We calculated the distance to the site's neighbours, substitution energy and change in volume per atom of 13 point defects in crystals that contain gallium with MACE-MPA-0, using MACE, and collect the results in the table below.

| crystal | crystal structure | defect | mean distance to neighbours (Å) | substitution energy (eV) | change in volume (%) |
|---|---|---|---|---|---|
| GaHg2PtPb2 | R-3m | Zn-doped, cell of 24 atoms | 2.9071 | 0.0 | -0.91 |
| Nb2GaC | P6_3/mmc | Si-doped, cell of 32 atoms | 2.9869 | 0.1 | -0.70 |
| GaIn2AsP2 | P3m1 | Ge-doped, cell of 24 atoms | 2.5278 | 0.7 | 0.00 |
| Ga3In2As5 | R3m | Cd-doped, cell of 30 atoms | 2.6302 | 0.3 | 0.09 |
| AlGa3O6 | Cm | N-doped, cell of 30 atoms | 1.8497 | 4.4 | 0.28 |
| Sc2GaIn2N5 | R3m | C-doped, cell of 40 atoms | 2.2839 | 2.6 | 0.56 |
| Ga4AsP3 | R3m | Ge-doped, cell of 32 atoms | 2.4093 | 1.1 | 0.81 |
| AlGaCu2O4 | P-3m1 | Ge-doped, −1.2% biaxial strain in the (0001) plane, cell of 32 atoms | 1.9351 | 4.4 | 0.95 |
| Ga3AlN4 | Pm | Mn-doped, cell of 32 atoms | 2.0202 | 3.3 | 1.36 |
| GaP | wurtzite | Te-doped, cell of 36 atoms | 2.6782 | 0.4 | 1.84 |
| GaInO3 | R-3 | Cd-doped, cell of 40 atoms | 2.2742 | 3.0 | 2.32 |
| Al3GaIn2N6 | Cm | Sn-doped, cell of 36 atoms | 2.0821 | 3.1 | 2.41 |
| RbGa3 | I-4m2 | Sn-doped, cell of 24 atoms | 2.7176 | 0.1 | 2.97 |

A larger distance to the site's neighbours is, for most of the crystals, accompanied by a lower substitution energy. Comparing Si-doped Nb2GaC and Zn-doped GaHg2PtPb2 shows a deviation from this behaviour, since Si-doped Nb2GaC combines a larger distance to the site's neighbours (2.9869 Å against 2.9071 Å) with a substitution energy that is higher (0.1 eV against 0.0 eV). Averaged over the 4 crystals that contain aluminium, the distance to the site's neighbours is 1.9718 Å, against 2.6017 Å for the others. All defects considered are neutral, with energies given for atoms exchanged with the pure elements.